Results for crystals that contain magnesium: volume per atom, minimum optical phonon frequency and minimum direct gap

We calculated volume per atom, minimum optical phonon frequency and minimum direct gap for 10 crystals that contain magnesium with LDA in the unnamed plane-wave code, and the results are collected in the table below.

| crystal | structure | volume per atom (Å³) | min. optical phonon at Γ (cm⁻¹) | minimum direct gap (eV) |
|---|---|---|---|---|
| Cs2MgPbBr6 | Pmm2 | 34.067 | -47.3 | 2.0 |
| Mg2HgSeS2 | Cm | 23.753 | 41.6 | 1.5 |
| MgZnSe2 | P-4m2 | 23.392 | 70.2 | 1.8 |
| MgBe2As2 | P-3m1 | 15.210 | 98.7 | 2.5 |
| Mg2C3 | Pnnm | 12.099 | 101.2 | 2.6 |
| MgZnS2 | P-4m2 | 20.177 | 101.8 | 2.6 |
| MgZn3O4 | C2/m | 9.263 | 135.7 | 1.9 |
| MgGeN2 | R3m | 11.619 | 153.6 | 0.4 |
| MgZnO2 | P-4m2 | 11.376 | 185.1 | 2.0 |
| MgSiN2 | R3m | 10.549 | 202.4 | 1.8 |

Sorting by minimum optical phonon frequency mostly sorts by volume per atom in reverse: crystals with a higher minimum optical phonon frequency generally show a smaller volume per atom. MgZnO2 and MgZn3O4 are a case where it does not hold. MgZnO2 has 185.1 cm⁻¹ for minimum optical phonon frequency and MgZn3O4 has 135.7 cm⁻¹, yet the volume per atom of MgZnO2 is larger, at 11.376 Å³ against 9.263 Å³. For volume per atom, the range runs from 9.263 Å³ for MgZn3O4 up to 34.067 Å³ for Cs2MgPbBr6. The phonon table follows the usual convention of writing imaginary frequencies as negative numbers. Any such entry means this form of the structure is not stable.